I ran optB88-vdW+U calculations in VASP 6.6.1 for 6 crystals of space group C2, and the table gives the band gaps that came out of them. All structures come from an earlier relaxation with HSE06. The mean atomic mass is given by the formula and does not depend on the calculations.

\begin{tabular}{lrr}
\hline
crystal & band gap (eV) & mean atomic mass (u) \\
\hline
Al2Cu2SeS3 & 2.160 & 45 \\
Al2Au2SeS3 & 1.477 & 78 \\
Li2Al2SeS3 & 3.436 & 30 \\
Al2Ag2SeS3 & 1.730 & 56 \\
Ga2CuAgTe2Se2 & 0.381 & 91 \\
Ga2CuAgTe2S2 & 0.570 & 79 \\
\hline
\end{tabular}

Sorted by band gap, the crystals stand in exactly the reverse order of that by mean atomic mass, without exception.